Calculations with LDA in VASP provided the density of states near the Fermi level, maximum zone-centre phonon frequency without LO shift and density of 8 crystals of space group R3m, which are presented in the following table. Calculations of this type leave open whether all of these crystals can be made. Several of them exist only on paper.

| crystal | DOS within 0.2 eV of the Fermi level (states/eV per atom) | max. phonon at Γ, no LO shift (cm⁻¹) | density (g/cm³) |
|---|---|---|---|
| CdSnN2 | 0.159 | 657.49 | 7.0 |
| AlBSbN | 0.155 | 836.94 | 5.1 |
| Cu2AsBr | 0.342 | 289.67 | 6.1 |
| InBAs2 | 0.129 | 632.24 | 5.7 |
| GaInSbAs | 0.107 | 246.53 | 5.7 |
| CdGeN2 | 0.137 | 830.79 | 6.7 |
| AgAuSeS | 0.770 | 287.46 | 7.6 |
| AlSbAsP | 0.139 | 475.03 | 4.1 |

The data do not indicate a systematic dependence of the maximum zone-centre phonon frequency without LO shift on the density. Of all entries, AlBSbN has the highest maximum zone-centre phonon frequency without LO shift and GaInSbAs the lowest maximum zone-centre phonon frequency without LO shift, at 836.94 cm⁻¹ and 246.53 cm⁻¹ respectively.